### Calculated mean nearest-neighbour distance, density of states near the Fermi level and surface energy of films that contain titanium

The following values of mean nearest-neighbour distance, density of states near the Fermi level and surface energy were computed for 15 films that contain titanium. All calculations were performed with r2SCAN in the unnamed plane-wave code.

```
crystal          crystal structure    film  mean nearest-neighbour distance (Å)  DOS within 0.2 eV of the Fermi level (states/eV per atom)  surface energy (J/m²)
TiB2(10-11)                 P6/mmm  10.1 Å                                 1.92                                                       0.29                    3.3
Ti3MoSi2C6(100)                 C2  14.5 Å                                 1.91                                                       0.29                    1.5
TiNiSi4(11-20)                R-3m   7.3 Å                                 2.32                                                       0.43                    1.6
TiSiGe(110)                   Fdd2   8.5 Å                                 2.54                                                       0.47                    1.6
TiN(001)                 rock salt   4.2 Å                                 2.05                                                       0.55                    1.6
ZrTiSi2(010)                Pmc2_1  15.4 Å                                 2.52                                                       0.60                    2.4
Ti2GaC(11-20)             P6_3/mmc   4.6 Å                                 2.20                                                       0.68                    2.5
Ti4Al3(0001)                P6_3/m  11.2 Å                                 2.73                                                       0.91                    1.9
Ti4CO(110)                  I4_1md   9.9 Å                                 2.07                                                       0.95                    2.9
Ti2N(101)                   rutile   5.1 Å                                 2.01                                                       0.98                    2.6
Ti2Pd(101)                  I4/mmm   8.8 Å                                 2.67                                                       1.01                    2.2
TiMo(010)                     Cmmm  11.7 Å                                 2.66                                                       1.10                    2.3
TiTa3(110)                   Fm-3m   4.7 Å                                 2.65                                                       1.21                    2.3
Ti3Au(111)              Cu3Au type   7.0 Å                                 2.83                                                       1.31                    2.0
Ti5Nb(010)                      Cm   4.3 Å                                 2.67                                                       1.48                    2.1
```

If the crystals are compared pairwise, the one with the higher density of states near the Fermi level mostly also has the larger mean nearest-neighbour distance. The trend does not hold for Ti2N(101) and TiSiGe(110): although Ti2N(101) has the higher density of states near the Fermi level of the two (0.98 states/eV per atom against 0.47 states/eV per atom), its mean nearest-neighbour distance of 2.01 Å is smaller than the 2.54 Å of TiSiGe(110).